# Density and Debye temperature computed for crystals of space group P4/mmm

Calculated quantities: density and Debye temperature. Set: 12 crystals of space group P4/mmm. Method: PET-MAD-S 1.6. Program: UPET.

| crystal | density (g/cm³) | elastic Debye temperature (K) |
|---|---|---|
| NbMo3 | 9.75 | 370.2 |
| TiTa2Nb2Ru5 | 11.71 | 280.0 |
| CrWO6 | 5.41 | 679.2 |
| AgPd | 11.08 | 254.5 |
| InPt6Sb | 17.78 | 232.1 |
| CaHgF4 | 6.31 | 311.5 |
| InPt6Bi | 18.32 | 232.1 |
| YAlIn2 | 6.34 | 286.5 |
| InPt6As | 17.87 | 195.5 |
| TaVAl6 | 5.44 | 582.4 |
| ZrVCN | 6.35 | 722.5 |
| InAuPd2 | 13.03 | 244.9 |

Debye temperature ranges from 195.5 K for InPt6As to 722.5 K for ZrVCN. A higher Debye temperature is mostly accompanied by a lower density. NbMo3 and YAlIn2 deviate from this tendency. NbMo3 has the higher Debye temperature of the two (370.2 K against 286.5 K), yet its density is higher than that of YAlIn2 (9.75 g/cm³ against 6.34 g/cm³). Mean Debye temperature: 238.2 K for the 5 crystals that contain indium, 457.2 K for the remaining crystals.